**Crystals of space group P2_1/m, calculated minimum direct gap and volume per atom**

The following table contains calculated minimum direct gap and volume per atom for 9 crystals of space group P2_1/m. The calculations used LDA as implemented in CP2K.

| crystal | minimum direct gap (eV) | volume per atom (Å³) |
|---|---|---|
| ZrTiS4 | 0.326 | 17.76 |
| SiGeSn2 | 0.170 | 26.47 |
| CdBiClO2 | 3.051 | 18.13 |
| Y2O3 | 2.624 | 13.03 |
| Ca3SO6 | 3.526 | 12.92 |
| Mo2SeS3 | 1.321 | 17.67 |
| ZrTiO4 | 2.907 | 10.36 |
| ZrTiSe4 | 0.177 | 20.73 |
| CdSnO2 | 0.915 | 16.41 |

Of the crystals listed, SiGeSn2 has the largest volume per atom (26.47 Å³) and ZrTiO4 the smallest (10.36 Å³). Where the minimum direct gap is larger, the volume per atom is mostly smaller. CdBiClO2 and CdSnO2 are one exception. CdBiClO2 has the larger minimum direct gap of the two, 3.051 eV compared with 0.915 eV, while its volume per atom, 18.13 Å³, is larger than that of CdSnO2, 16.41 Å³. In the series ZrTiO4 10.36 Å³, ZrTiS4 17.76 Å³, ZrTiSe4 20.73 Å³, in which one element is replaced by the next member of its group, the volume per atom rises at each step.